Covered here: 10 point defects in crystals that contain tellurium, each with its defect formation energy and maximum gap near the Fermi level as calculated by rev-vdW-DF2 in Quantum ESPRESSO.

```
crystal      crystal structure                                             defect  defect formation energy (eV)  max. gap near the Fermi level (eV)
GeBiSb3Te7                P3m1         Te vacancy (site 1 of 7), cell of 35 atoms                          1.58                                0.20
WMoTe2Se2                P-6m2                Te-on-Se antisite, cell of 24 atoms                          0.64                                0.54
GeSb2Te2Se2                R3m         Sb vacancy (site 2 of 2), cell of 27 atoms                          1.30                                0.49
Mo2TeSe3                  P3m1  Mo-on-Se antisite (site 2 of 3), cell of 24 atoms                          4.65                                0.32
Ge4TeSe2S                   Pm                 Te-on-S antisite, cell of 32 atoms                          0.66                                0.48
MoTeSe                   P-6m2                   H interstitial, cell of 25 atoms                          1.06                                0.39
SnBiSbTe4                  R3m                       Sb vacancy, cell of 27 atoms                          1.46                                0.47
MgSnTeS                    R3m                       Te vacancy, cell of 27 atoms                          1.54                                0.30
WMoTe4                   P-6m2                  Li interstitial, cell of 25 atoms                         −0.05                                0.62
GeBi2Te4                  R-3m  Ge-on-Te antisite (3-fold site), cell of 28 atoms                          1.62                                0.38
```

Among all entries, the Mo-on-Se antisite in Mo2TeSe3 shows the highest defect formation energy (4.65 eV) and the Li interstitial in WMoTe4 the lowest (−0.05 eV). As a rule, though not always, the entries with a larger maximum gap near the Fermi level show a lower defect formation energy. For the Mo-on-Se antisite in Mo2TeSe3 (maximum gap near the Fermi level 0.32 eV, defect formation energy 4.65 eV) and the Te vacancy in GeBiSb3Te7 (maximum gap near the Fermi level 0.20 eV, defect formation energy 1.58 eV), the tendency fails: the larger maximum gap near the Fermi level belongs to the Mo-on-Se antisite in Mo2TeSe3, yet its defect formation energy is higher.

The defects are neutral, and their energies are for atoms exchanged with the pure elements.